# Formation energy and maximum atomic spin moment of crystals that contain selenium

Here we turn to 7 crystals that contain selenium. Their formation energy and maximum atomic spin moment, as calculated with PBE in VASP, are listed in the table that follows.

```
crystal,formation energy (eV/atom),max. spin moment of an atom (μB)
Mn4Te3Se (P-6m2),-0.2220,4.0
Mn3ZnSe3S (Pm),-0.4832,4.4
MnGa2Se4 (I-42m),-0.5524,4.2
LiMn2Se4 (spinel),-0.6221,3.4
NaCrSe2 (R-3m),-0.8101,3.0
SrEuTeSe (R3m),-1.8629,6.6
VSe (NiAs type),-0.5030,2.0
```

Within this set of crystals, the formation energy and the maximum atomic spin moment vary without any clear connection between them. Of the crystals in the table, Mn4Te3Se has the highest formation energy, -0.2220 eV/atom, and SrEuTeSe the lowest, -1.8629 eV/atom.